**Data on crystals of space group Cc: effective electron mass, Debye temperature and shear modulus**

Listed here are 8 crystals of space group Cc with their effective electron mass, Debye temperature and shear modulus, all calculated with PBEsol using the unnamed code.

```
crystal,electron mass (mₑ),elastic Debye temperature (K),shear modulus (GPa)
SiSnN2O,0.400,452.1,48.54
HfSiN2O,0.596,414.3,51.78
Ga2InAsP2,0.061,345.0,41.65
ZnSnAsP,0.031,309.2,36.57
AlGaTeS2,0.362,256.1,19.84
GaInTeS2,0.220,191.9,13.91
In2SeS2,0.165,182.6,12.69
In2TeS2,0.129,178.9,13.33
```

At 51.78 GPa, the shear modulus of HfSiN2O is the highest in the table. The shear modulus of In2SeS2, at 12.69 GPa, is the lowest. On the whole, a higher shear modulus goes with a higher Debye temperature. HfSiN2O is an exception: its shear modulus is higher than that of SiSnN2O (51.78 GPa against 48.54 GPa), yet its Debye temperature is lower (414.3 K against 452.1 K). Taking the 4 crystals that contain sulfur separately gives a mean shear modulus of 14.94 GPa, while the remaining crystals average 44.63 GPa.